Density, formation energy and volume per atom calculated for crystals of three elements

The following table contains density, formation energy and volume per atom for 10 crystals of three elements. The values were calculated with UPET 0.3.1 at the PET-MAD-S 1.6 level. No calculation is required for the mean atomic mass, which is determined by the formula.

| crystal | mean atomic mass (u) | density (g/cm³) | formation energy (eV/atom) | volume per atom (Å³) |
|---|---|---|---|---|
| Cu4PdSn (F-43m) | 80 | 9.74 | -0.0556 | 13.623 |
| ZrVRu (P-62m) | 81 | 7.99 | -0.1668 | 16.845 |
| PdBiSe (P2_13) | 131 | 9.48 | -0.4156 | 23.026 |
| Al2CuPt (P2_1) | 78 | 9.34 | -0.7020 | 13.899 |
| Cd5SeS4 (Immm) | 77 | 6.16 | -0.7298 | 20.731 |
| Ti3WC4 (I4/mmm) | 47 | 7.66 | -0.8387 | 10.174 |
| MgZn3Se4 (I-42m) | 67 | 4.72 | -1.0116 | 23.584 |
| Sc2GeTe (R-3m) | 73 | 5.16 | -1.1971 | 23.331 |
| TiNbS4 (Pmn2_1) | 45 | 3.82 | -1.2590 | 19.468 |
| SrSnSe2 (R-3m) | 91 | 5.15 | -1.3567 | 29.383 |

Where the formation energy is higher, the density is, as a rule, higher too. This tendency is not followed by ZrVRu and PdBiSe. Although ZrVRu has the higher formation energy (-0.1668 eV/atom against -0.4156 eV/atom), its density is lower (7.99 g/cm³ against 9.48 g/cm³). The density ranges from 3.82 g/cm³ for TiNbS4 to 9.74 g/cm³ for Cu4PdSn.